## Density, band gap and volume per atom of crystals that contain magnesium: calculated values

This exercise uses calculated data for 13 crystals that contain magnesium. The table gives density, band gap and volume per atom, obtained with TPSS in VASP 6.6.1. The calculations do not produce the mean atomic mass. That value is fixed by the composition of each crystal.

| crystal | structure | mean atomic mass (u) | density (g/cm³) | band gap (eV) | volume per atom (Å³) |
|---|---|---|---|---|---|
| Mg2SiO4 | spinel | 20.1 | 3.5 | 5.02 | 9.509 |
| Mg2SnO4 | spinel | 33.0 | 4.8 | 1.99 | 11.499 |
| MgAgSn | half-Heusler | 83.6 | 6.1 | 0.00 | 22.890 |
| MgSiAs2 | I-42d | 50.6 | 3.5 | 1.23 | 23.797 |
| MgSO4 | I-4 | 20.1 | 1.9 | 5.96 | 17.952 |
| Mg2Mn2N | P4/mmm | 34.5 | 4.1 | 0.00 | 14.142 |
| Mg3HgSe2S2 | P3m1 | 61.9 | 4.0 | 1.26 | 25.838 |
| Mg4ZnHgAs4 | P3m1 | 66.3 | 5.2 | 0.18 | 21.126 |
| MgGeN2 | P3m1 | 31.2 | 4.3 | 0.22 | 12.038 |
| Mg2GeO4 | spinel | 26.5 | 4.3 | 3.35 | 10.169 |
| KMgF3 | cubic perovskite | 24.1 | 3.1 | 7.43 | 13.005 |
| MgGaAgPt | F-43m | 99.2 | 10.1 | 0.00 | 16.249 |
| MgIn2Pb | P6_3/mmc | 115.3 | 6.7 | 0.00 | 28.774 |

Take Mg2SiO4 5.02 eV, Mg2GeO4 3.35 eV, Mg2SnO4 1.99 eV. From one member to the next, a single element is replaced by the one below it in its group. Each step decreases the band gap. Next we compare the mean atomic mass with the band gap. Crystals with a higher mean atomic mass mostly have a smaller band gap. An exception to the trend: Mg4ZnHgAs4 has a higher mean atomic mass than Mg2Mn2N (66.3 u against 34.5 u), but a larger band gap (0.18 eV against 0.00 eV). The mean band gap depends on the group. It is 4.08 eV for the 4 crystals that contain oxygen. It is 1.15 eV for those that do not.